For 9 crystals that contain manganese, we calculated the net spin moment per atom and Fermi velocity using PBE as implemented in Elk 10.4.9, and the results are collected here. Structural relaxation was done separately, with PBEsol. We list the mean atomic mass for reference. It follows from the formula.

| crystal | structure | mean atomic mass (u) | net moment per atom (μB) | mean Fermi velocity (×10⁵ m/s) |
|---|---|---|---|---|
| MnPd | CsCl type | 80.68 | 2.2 | 5.9 |
| MnTe | rock salt | 91.27 | 2.1 | 5.2 |
| MnAu | CsCl type | 125.95 | 2.0 | 6.2 |
| CaMn | CsCl type | 47.51 | 1.9 | 2.9 |
| MnN | rock salt | 34.47 | 1.3 | 5.1 |
| MnNiRhGe | F-43m | 72.29 | 1.0 | 3.5 |
| MnNi2Sb | Heusler | 73.52 | 1.0 | 4.6 |
| Mn2NiSi | F-43m | 49.16 | 0.9 | 1.4 |
| MnS | NiAs type | 43.50 | 0.0 | 2.6 |

The Fermi velocity and the net spin moment per atom broadly rise together: where the Fermi velocity is higher, the net spin moment per atom is mostly larger. Compare MnNi2Sb and CaMn: the Fermi velocity is higher for MnNi2Sb (4.6 ×10⁵ m/s against 2.9 ×10⁵ m/s), while the net spin moment per atom of MnNi2Sb is smaller (1.0 μB against 1.9 μB). The net spin moment per atom ranges from 0.0 μB for MnS to 2.2 μB for MnPd.